Computed mean nearest-neighbour distance and minimum optical phonon frequency for crystals that contain mercury

The values in this table come from PBE+D3(BJ) calculations in CP2K and cover the mean nearest-neighbour distance and minimum optical phonon frequency of 13 crystals that contain mercury.

```
crystal,structure,mean nearest-neighbour distance (Å),min. optical phonon at Γ (cm⁻¹)
ZnHgS2,P6_3mc,2.39,23
CdHgS2,P-4m2,2.55,31
ZnHgPI,P3m1,2.56,40
CdHgS2,P3m1,2.56,27
Hg6SeS5,P-4m2,2.58,15
Cd3HgSe2S2,Pmm2,2.59,24
LiHgP,half-Heusler,2.63,168
Hg2TeS,P3m1,2.64,10
Hg6Te3SeS2,P31m,2.66,11
CdHgTeSe,Pmm2,2.72,17
Hg2TeSe,P3m1,2.73,13
ZnHgI4,P-4m2,2.75,-106
NaHgAs,P4/nmm,2.87,-38
```

The minimum optical phonon frequency ranges from -106 cm⁻¹ for ZnHgI4 to 168 cm⁻¹ for LiHgP. In general, the minimum optical phonon frequency falls as the mean nearest-neighbour distance rises, although not in every case. Counter to this tendency, the minimum optical phonon frequency of LiHgP (168 cm⁻¹) is higher than that of ZnHgS2 (23 cm⁻¹), even though the mean nearest-neighbour distance of LiHgP is larger (2.63 Å vs 2.39 Å). For LiHgP and Hg2TeS, the minimum optical phonon frequency differs clearly (168 cm⁻¹ and 10 cm⁻¹), although the mean nearest-neighbour distance is nearly the same (2.63 Å and 2.64 Å). The phonon frequencies below follow the usual convention, in which a negative sign marks an imaginary frequency. An imaginary frequency indicates that the structure is not stable as it stands. Whether each of these crystals can actually be made lies outside what such calculations show, and some exist only on paper.